**Crystals of the Cu3Au type: lattice parameter a, shear modulus and transverse speed of sound**

So what we're looking at is lattice parameter a, shear modulus and transverse speed of sound for 11 crystals of the Cu3Au type, all calculated with SevenNet-0 in SevenNet 0.13.0.

| crystal | a (Å) | shear modulus (GPa) | transverse speed of sound (km/s) |
|---|---|---|---|
| NiAu3 | 4.0295 | 14 | 0.92 |
| GaRu3 | 3.8220 | 17 | 1.25 |
| HfAg3 | 4.2068 | 28 | 1.58 |
| MnZn3 | 3.8084 | 19 | 1.58 |
| VAg3 | 4.1009 | 30 | 1.83 |
| MnAl3 | 3.8380 | 18 | 2.10 |
| FePd3 | 3.8990 | 48 | 2.13 |
| ZrZn3 | 4.0687 | 37 | 2.30 |
| NiPd3 | 3.8615 | 58 | 2.30 |
| Co3Rh | 3.5933 | 64 | 2.53 |
| NiRh3 | 3.7844 | 77 | 2.62 |

So shear modulus and transverse speed of sound tend to rise together, and a higher shear modulus generally means a higher transverse speed of sound. If you compare HfAg3 with MnAl3, it goes against the trend. HfAg3 has the higher shear modulus (28 GPa against 18 GPa), and still its transverse speed of sound (1.58 km/s) is lower than that of MnAl3 (2.10 km/s).